Listed below are 6 crystals of space group P6_3 together with their volume per atom, maximum zone-centre phonon frequency without LO shift and minimum optical phonon frequency. These values were obtained from SevenNet-0 calculations in SevenNet 0.13.0.

| crystal | volume per atom (Å³) | max. phonon at Γ, no LO shift (cm⁻¹) | min. optical phonon at Γ (cm⁻¹) |
|---|---|---|---|
| SiCO4 | 11.97 | 1271.59 | -102 |
| RbNaBeF4 | 17.13 | 823.08 | 43 |
| CsNaBeF4 | 18.66 | 810.05 | 44 |
| SnSiO4 | 20.12 | 1107.05 | -60 |
| Ge3As4 | 27.90 | 250.15 | 18 |
| Si3Sb4 | 32.65 | 346.89 | 30 |

A tendency is apparent: where the volume per atom is larger, the maximum zone-centre phonon frequency without LO shift is usually lower. This does not hold for SnSiO4 and RbNaBeF4. The volume per atom is 20.12 Å³ for SnSiO4 and 17.13 Å³ for RbNaBeF4, whereas the maximum zone-centre phonon frequency without LO shift is 1107.05 cm⁻¹ for SnSiO4 and 823.08 cm⁻¹ for RbNaBeF4, so that the maximum zone-centre phonon frequency without LO shift of SnSiO4 is higher. Of the crystals in the table, Si3Sb4 has the largest volume per atom, at 32.65 Å³, and SiCO4 has the smallest, at 11.97 Å³. In the table of phonon frequencies, negative entries denote imaginary frequencies, which indicate that the structure is not stable in this form.